Listed here are density and mean nearest-neighbour distance for 9 crystals of space group P4/nbm. The values were obtained from calculations with r2SCAN in the unnamed code. The mean atomic mass was obtained from the formula, not from the calculations.

```
crystal    mean atomic mass (u)  density (g/cm³)  mean nearest-neighbour distance (Å)
ZrSiO4                       31             5.20                               1.7507
BiVO4                        54             7.11                               1.8516
ZrGeO4                       38             6.10                               1.8538
YNbO4                        41             5.60                               1.9624
NiPdB                        59             9.52                               2.1228
SrAlGaS4                     45             3.12                               2.3895
Ta4BC                       124            15.63                               2.4389
SrAlGaSe4                    71             4.38                               2.5277
PbSeS                       106             6.89                               2.5330
```

Of the listed crystals, PbSeS has the largest mean nearest-neighbour distance, at 2.5330 Å, and ZrSiO4 the smallest, at 1.7507 Å. In general, the mean nearest-neighbour distance is larger where the mean atomic mass is higher. One exception is given by BiVO4 and YNbO4, with values of mean atomic mass of 54 u and 41 u and values of mean nearest-neighbour distance of 1.8516 Å and 1.9624 Å. Here the crystal with the higher mean atomic mass, BiVO4, has the smaller mean nearest-neighbour distance.